**Computed c-axis lattice thermal conductivity at 300 K, minimum direct gap, effective hole mass and volume per atom for crystals that contain zinc**

The table below lists c-axis lattice thermal conductivity at 300 K, minimum direct gap, effective hole mass and volume per atom for 7 crystals that contain zinc, calculated with r2SCAN in the unnamed code.

```
crystal             c-axis lattice thermal conductivity at 300 K (W/(m K))  minimum direct gap (eV)  hole mass (mₑ)  volume per atom (Å³)
Zn2Cd3Te5 (R3m)                                                          3                      1.2           0.242                  32.5
Mg2ZnCd2Te5 (R3m)                                                        4                      1.6           0.321                  33.3
ZnCd3Te4 (P3m1)                                                          4                      1.2           0.253                  33.6
Zn5Cd2Se7 (R3m)                                                          4                      1.3           0.399                  24.4
Zn5Te2Se3 (R3m)                                                          8                      1.0           0.265                  25.0
Zn3CdSeS3 (P3m1)                                                         8                      1.9           0.401                  21.7
Mg2Zn3SeS4 (I-4m2)                                                       9                      3.0           0.533                  21.4
```

Sorting by effective hole mass roughly sorts by minimum direct gap as well, with a larger effective hole mass usually meaning a larger minimum direct gap. Compare Zn5Te2Se3 with Zn2Cd3Te5: effective hole mass 0.265 mₑ against 0.242 mₑ, so Zn5Te2Se3 has the larger effective hole mass. Its minimum direct gap, 1.0 eV, is still smaller than the 1.2 eV of Zn2Cd3Te5. The minimum direct gap of Mg2Zn3SeS4 is the largest in the set (3.0 eV), and that of Zn5Te2Se3 is the smallest (1.0 eV). The 4 crystals that contain tellurium have a mean minimum direct gap of 1.2 eV, the rest a mean of 2.1 eV.